## Crystals of three elements compared by band gap and elastic constant C13

Here are 8 crystals of three elements, each with its band gap and elastic constant C13. None of these numbers is measured. They come from LDA calculations that I ran in GPAW 26.7.0.

\begin{tabular}{lrrr}
\hline
crystal & structure & band gap (eV) & C13 (GPa) \\
\hline
TaNbC2 & P4/mmm & 0.000 & 108.49 \\
NaYS2 & R-3m & 2.009 & 29.48 \\
InB3P4 & I-42m & 0.572 & 84.01 \\
HfTaC2 & P4/mmm & 0.000 & 118.27 \\
ZnCdTe2 & P-4m2 & 0.871 & 43.06 \\
SbAsO4 & I4\_1/a & 2.059 & 106.07 \\
AlAuO2 & R-3m & 0.689 & 116.87 \\
HfNbN2 & P4/mmm & 0.000 & 131.73 \\
\hline
\end{tabular}

The elastic constant C13 and the band gap largely move against each other: the higher the one, the smaller the other, as a rule. The tendency does not hold for SbAsO4 compared with ZnCdTe2. Although the elastic constant C13 of SbAsO4 is higher (106.07 GPa against 43.06 GPa), its band gap, 2.059 eV, is larger than the 0.871 eV of ZnCdTe2. The highest elastic constant C13 in the table belongs to HfNbN2, at 131.73 GPa, and the lowest to NaYS2, at 29.48 GPa.